# Computed density and mean nearest-neighbour distance of selected crystals that contain fluorine

The table below lists the density and mean nearest-neighbour distance of 11 crystals that contain fluorine, calculated with SevenNet-0+D3(BJ) in SevenNet. Unlike the other columns, the mean atomic mass was not calculated. It is fixed by the formula of each crystal.

```
crystal,structure,density (g/cm³),mean nearest-neighbour distance (Å),mean atomic mass (u)
NaBF4,Cmcm,2.5,1.562,18.30
Na3LiF4,Pm-3m,2.7,2.256,18.99
NaF,rock salt,2.8,2.313,20.99
MgZrF6,Fm-3m,2.9,1.997,28.69
BaNiF6,R-3m,4.6,1.918,38.75
Rb2MnF4,I4/mmm,3.9,2.318,43.12
AlAuF4,Cmmm,5.8,1.916,49.99
BaSrF4,P4/mmm,4.5,2.587,50.16
SrZnAsF,P4/nmm,5.5,2.524,61.73
SrIF,P4/nmm,4.9,2.813,77.84
HgF,I4/mmm,9.6,2.180,109.79
```

Of the crystals in the table, HgF has the highest density (9.6 g/cm³) and NaBF4 the lowest density (2.5 g/cm³). The density and the mean atomic mass broadly move together. A crystal with a higher density will usually have a higher mean atomic mass, though not always. AlAuF4 and SrIF go against this tendency. The density is higher for AlAuF4 (5.8 g/cm³) than for SrIF (4.9 g/cm³), whereas the mean atomic mass of AlAuF4, 49.99 u, is lower than that of SrIF, 77.84 u. The heavier atoms of SrIF would on their own raise its density, but they take up more room than those of AlAuF4, at 26.6 Å³ per atom compared with 14.3 Å³. As density is mean atomic mass over volume per atom, the larger volume decides the outcome.